The table lists the minimum direct gap, electron affinity and ionisation energy of 14 films with (11-20) faces. All values were calculated with PBE in GPAW 26.7.0. Before these calculations, all structures had been relaxed with PBEsol.

```
crystal             crystal structure                    film  minimum direct gap (eV)  electron affinity (eV)  ionisation energy (eV)
MgGeSe3(11-20)                    R3c                   6.6 Å                     1.25                    4.56                     5.8
Ga2AsN(11-20)                    P3m1                   3.6 Å                     2.08                    3.09                     5.2
InBP2(11-20)                      R3m                   7.3 Å                     0.80                    4.28                     4.9
SrZn2SbAs(11-20)                 P3m1                   4.3 Å                     1.48                    2.76                     4.2
Zn2TeS(11-20)                    P3m1                   4.0 Å                     3.22                    2.59                     5.8
LiTaO3(11-20)                     R3c                   5.1 Å                     3.91                    2.39                     6.3
Mg5Si5As8P2(11-20)                  –  10 Å, P at the surface                     0.47                    4.25                     4.7
GaAlN2(11-20)                    P3m1                   7.9 Å                     2.20                    3.50                     5.7
Al2O3(11-20)                      R-3                   4.8 Å                     3.61                    3.40                     7.0
Li2BrCl(11-20)                   P3m1                  16.0 Å                     5.30                    1.87                     7.2
RbKCl2(11-20)                    R-3m                   6.8 Å                     3.90                    1.52                     5.4
AuSbTe2(11-20)                    R3m                   4.2 Å                     0.15                    3.51                     3.7
AlGaO3(11-20)                     R3c                   4.9 Å                     2.01                    4.81                     6.8
InN(11-20)                   wurtzite                   8.8 Å                     0.48                    4.88                     5.3
```

- The minimum direct gap is largest for Li2BrCl(11-20) and smallest for AuSbTe2(11-20). The values are 5.30 eV and 0.15 eV.
- The table shows a trend. Where the minimum direct gap is larger, the electron affinity is mostly smaller.
- The trend does not hold for AlGaO3(11-20) and AuSbTe2(11-20). Minimum direct gap: 2.01 eV for AlGaO3(11-20), 0.15 eV for AuSbTe2(11-20). Electron affinity: 4.81 eV for AlGaO3(11-20), 3.51 eV for AuSbTe2(11-20). So AlGaO3(11-20) has the larger minimum direct gap, but its electron affinity is larger.
- GaAlN2(11-20) and SrZn2SbAs(11-20) are another exception. GaAlN2(11-20) has the larger minimum direct gap (2.20 eV against 1.48 eV), but its electron affinity is larger: 3.50 eV against 2.76 eV.